## Computed density of states near the Fermi level and net spin moment per atom, films with (110) faces

The table gives density of states near the Fermi level and net spin moment per atom for 6 films with (110) faces, calculated with PBE in FLEUR. Crystal structures were relaxed with PBEsol before these calculations.

| crystal | crystal structure | film | DOS within 0.2 eV of the Fermi level (states/eV per atom) | net moment per atom (μB) |
|---|---|---|---|---|
| Fe(110) | bcc | 3.9 Å | 1.1 | 2.6 |
| Co(110) | fcc | 8.6 Å | 1.1 | 1.7 |
| Fe3Si(110) | Fm-3m | 7.8 Å | 0.9 | 1.4 |
| TiCu2Au(110) | P4/mmm | 8.9 Å | 0.9 | 0.1 |
| Nb2CrFe(110) | P4/mmm | 8.6 Å | 0.9 | 0.3 |
| Al2CoAg(110) | P4/mmm | 8.1 Å | 0.5 | 0.0 |

The net spin moment per atom ranges from 0.0 μB for Al2CoAg(110) to 2.6 μB for Fe(110). The tendency is for the net spin moment per atom to be larger in crystals whose density of states near the Fermi level is higher.